Each row is one of 10 crystals that contain chlorine. The columns hold minimum direct gap, density, effective electron mass and effective hole mass. The values come from rSCAN calculations run in VASP 6.6.1.

```
crystal             minimum direct gap (eV)  density (g/cm³)  electron mass (mₑ)  hole mass (mₑ)
CaCl2 (fluorite)                        5.3             2.47                 0.8            0.96
SrCl2 (fluorite)                        6.0             3.09                 0.4            1.08
CsPbBrCl2 (P4/mmm)                      2.1             4.30                 0.2            0.20
LiTlCl3 (Fm-3m)                         1.7             3.14                 0.3            0.60
CsTlCl3 (Fm-3m)                         1.8             4.25                 0.3            0.62
BaCl2 (fluorite)                        6.1             3.52                 1.0            1.24
PbCl2 (fluorite)                        4.5             5.48                 0.5            1.35
NaTlCl3 (Fm-3m)                         1.7             3.29                 0.3            0.60
Ba2SbCl (R-3m)                          1.2             4.47                 0.4            0.71
KClO3 (P2_1/m)                          6.0             2.44                 1.8            6.50
```

The minimum direct gap ranges from 1.2 eV for Ba2SbCl to 6.1 eV for BaCl2. A larger minimum direct gap tends to go with a larger effective hole mass. CsPbBrCl2 and Ba2SbCl are one exception to this. The minimum direct gap of CsPbBrCl2 is larger (2.1 eV against 1.2 eV). Its effective hole mass is smaller (0.20 mₑ against 0.71 mₑ).